Calculated minimum optical phonon frequency and volume per atom of crystals of space group P4/mmm

For 18 crystals of space group P4/mmm, the minimum optical phonon frequency and volume per atom listed here were calculated with PBEsol, using the unnamed plane-wave code.

| crystal | min. optical phonon at Γ (cm⁻¹) | volume per atom (Å³) |
|---|---|---|
| LuAl2GaO6 | −385 | 9.7 |
| HfTi2NbN4 | 115 | 10.2 |
| Ni2Cu2N | 127 | 10.4 |
| ZrVN2 | 148 | 10.4 |
| Zn3SnO4 | −284 | 11.6 |
| La2ScAlO6 | −119 | 11.9 |
| Ca2HfTiO6 | −192 | 12.5 |
| NbCo2Rh | 159 | 12.5 |
| SrCaNb2O6 | −87 | 12.8 |
| ScNbSn2O6 | −222 | 13.1 |
| YInN2 | 115 | 13.6 |
| Al2PtIr | 61 | 13.9 |
| Ti6ZnAlC2 | 144 | 14.1 |
| PtIr | 142 | 14.5 |
| NbAl6W | 121 | 15.3 |
| Nb5WMo4 | 49 | 16.3 |
| Al7Cd | 92 | 17.0 |
| SiGePb6O2 | −62 | 23.9 |

Across these crystals, the minimum optical phonon frequency does not follow the volume per atom in any evident way.

Where the table lists a negative phonon frequency, the frequency is in fact imaginary, which shows that the structure cannot be stable in this form.